Using PBEsol as implemented in VASP, we computed the mean nearest-neighbour distance and density of 9 crystals of three elements, and the table shows them side by side.

| crystal | mean nearest-neighbour distance (Å) | density (g/cm³) |
|---|---|---|
| Cs3KI4 (Pm-3m) | 3.7653 | 3.7 |
| Cs6I4O (R-3c) | 3.2224 | 4.1 |
| AlIn3Sb4 (Pm-3m) | 2.9807 | 6.7 |
| Ge2SnTe3 (I4/mmm) | 2.9427 | 6.5 |
| LaIn5Ir (P4/mmm) | 2.9095 | 9.1 |
| ZrGe5Pb4 (I-4) | 2.6916 | 6.9 |
| ZrTi3Si4 (Pmm2) | 2.6015 | 4.7 |
| Y2GeO4 (I4/mmm) | 2.0274 | 5.7 |
| Fe2N2O7 (C2/m) | 1.4947 | 4.2 |

Set against each other, the mean nearest-neighbour distances and densities of these crystals scatter without a clear pattern. Averaged over the 3 crystals that contain oxygen, the density comes to 4.7 g/cm³. For the others it is 6.3 g/cm³.